The table lists the Young's modulus and density of 11 crystals of three elements, which we calculate with PBE in VASP.

```
crystal                   Young's modulus (GPa)  density (g/cm³)
Si5GeSn2 (Pm)                             112.8            3.849
TlSbO3 (R-3)                               32.3            6.152
SrCuN (P6_3/mmc)                          104.4            5.841
LiNi3H4 (Pm-3m)                           181.3            6.091
VGaO4 (Cmmm)                              231.8            4.979
Sc2InN3 (I4/mmm)                          303.2            5.657
MgZn4S5 (R3m)                              75.9            3.571
ZnCd3O4 (Pm-3m)                           126.4            7.479
TaRuN (P4/nmm)                            387.7           13.479
YAlO3 (cubic perovskite)                  336.4            5.317
Hf3TiO8 (P-43m)                           145.0            9.067
```

TaRuN has the highest density in the table (13.479 g/cm³), and MgZn4S5 has the lowest density (3.571 g/cm³). The Young's modulus and the density show no clear relation in this table. Averaged over the 3 crystals that contain nitrogen, the density is 8.326 g/cm³, compared with 5.813 g/cm³ for the rest.

The densities here are likely slightly too low, since PBE usually gives volumes slightly above the measured ones.